## On the work function and density of states near the Fermi level of films that contain titanium

The table below lists the work function and density of states near the Fermi level of 14 films that contain titanium, as calculated with PBEsol in Quantum ESPRESSO.

```
crystal          crystal structure                     film  work function (eV)  DOS within 0.2 eV of the Fermi level (states/eV per atom)
Ti2CO(10-10)                  R-3m                    3.5 Å               3.118                                                       0.65
Ti2N(11-20)                   R-3m                    7.5 Å               3.296                                                       0.98
HfTiCN(11-20)                 R-3m                    4.7 Å               3.598                                                       0.49
ZrTiSi2(100)                P2_1/m                   15.4 Å               3.604                                                       0.53
TiVCN(11-20)                   R3m                    8.8 Å               3.839                                                       0.41
TiRuGe(001)                 P4/nmm                   12.1 Å               3.916                                                       0.47
Ti3Al2(11-20)                    –   7 Å, Al at the surface               4.269                                                       0.92
Ti3Sn(0001)               P6_3/mmc                    7.0 Å               4.304                                                       2.00
Ti2W3(100)                    C2/m                   19.3 Å               4.418                                                       1.11
Ti3Ni2Si10(001)                  –  11 Å, Ni at the surface               4.433                                                       0.44
TiGe2(010)                    Fddd                   10.7 Å               4.625                                                       0.53
TiOs(110)                CsCl type                   10.8 Å               4.785                                                       0.63
TiIrSi2(010)                Pmc2_1                    9.3 Å               4.814                                                       0.70
TiTaMo2(010)                     –   9 Å, Ta at the surface               4.903                                                       0.99
```

The highest density of states near the Fermi level in the table was that of Ti3Sn(0001) (2.00 states/eV per atom), and the lowest was that of TiVCN(11-20) (0.41 states/eV per atom). The density of states near the Fermi level and the work function did not appear to be related in any clear way for these crystals. Although their density of states near the Fermi level was almost identical, 0.98 states/eV per atom for Ti2N(11-20) and 0.99 states/eV per atom for TiTaMo2(010), the two differed clearly in work function, with 3.296 eV against 4.903 eV.